## Films that contain aluminium: mean nearest-neighbour distance and ionisation energy

In the following table, 11 films that contain aluminium are compared by their mean nearest-neighbour distance and ionisation energy. These values come from calculations with r2SCAN in GPAW.

```
crystal         crystal structure    film  mean nearest-neighbour distance (Å)  ionisation energy (eV)
Al2PN(11-20)                 P3m1   3.5 Å                                1.906                    5.98
AlP(110)              zinc blende   9.7 Å                                2.342                    5.97
Al2BAsP2(100)                Imm2   9.2 Å                                2.119                    5.73
Al3As2P(100)                I-4m2  10.0 Å                                2.394                    5.68
AlAs(110)             zinc blende  10.0 Å                                2.439                    5.62
AlN(110)              zinc blende   7.7 Å                                1.840                    5.61
Al2GaAs3(010)                Imm2  12.2 Å                                2.442                    5.44
AlSb(110)             zinc blende   4.4 Å                                2.607                    5.41
GaAlAs2(11-20)               P3m1  16.0 Å                                2.439                    5.38
AlGa4As5(010)                  Cm   6.0 Å                                2.444                    5.37
NaAlSi(100)                P4/nmm  12.3 Å                                2.706                    3.43
```

On the whole, the mean nearest-neighbour distance tends to be smaller where the ionisation energy is higher. An exception is AlP(110): its ionisation energy is higher than that of AlN(110) (5.97 eV against 5.61 eV), yet its mean nearest-neighbour distance is larger (2.342 Å against 1.840 Å).

The ionisation energy ranges from 3.43 eV for NaAlSi(100) up to 5.98 eV for Al2PN(11-20). A mean ionisation energy of 5.84 eV is found for the 4 crystals that contain phosphorus, while the other crystals have a mean of 5.18 eV. AlAs(110) and AlN(110) are almost equal in ionisation energy, at 5.62 eV and 5.61 eV, yet they differ clearly in mean nearest-neighbour distance, which is 2.439 Å for AlAs(110) and 1.840 Å for AlN(110).